## Calculated Young's modulus, minimum optical phonon frequency and formation energy of crystals that contain bismuth

The table below gives the Young's modulus, minimum optical phonon frequency and formation energy of 8 crystals that contain bismuth. I calculated all values with SevenNet-0 in SevenNet 0.13.0.

| crystal | structure | Young's modulus (GPa) | min. optical phonon at Γ (cm⁻¹) | formation energy (eV/atom) |
|---|---|---|---|---|
| LaSc2BiO6 | P-3m1 | 138.76 | 48 | -2.933 |
| Sr2TaBiO6 | R-3 | 121.82 | 56 | -2.583 |
| Li2NbBiO6 | R-3 | 144.07 | 80 | -1.835 |
| NaBiO3 | R3c | 120.73 | 134 | -1.140 |
| CaLaBi | I4/mmm | 33.37 | 44 | -0.744 |
| LiMgBi | half-Heusler | 17.78 | 103 | -0.237 |
| SrCaCr2Bi4 | P4mm | 32.23 | 27 | -0.214 |
| Mg10GeBi | C2 | 19.80 | 40 | -0.030 |

Of the crystals in the table, Li2NbBiO6 has the highest Young's modulus (144.07 GPa) and LiMgBi the lowest (17.78 GPa). The table shows a general trend of lower formation energies in crystals with higher Young's moduli.

The tendency does not hold for Li2NbBiO6 and LaSc2BiO6. The Young's modulus is 144.07 GPa for Li2NbBiO6 and 138.76 GPa for LaSc2BiO6, so it is higher for Li2NbBiO6, whereas the formation energy of Li2NbBiO6 (-1.835 eV/atom) is higher than that of LaSc2BiO6 (-2.933 eV/atom). The Young's modulus does not separate Sr2TaBiO6 and NaBiO3 (121.82 GPa against 120.73 GPa), but the formation energy does, at -2.583 eV/atom and -1.140 eV/atom.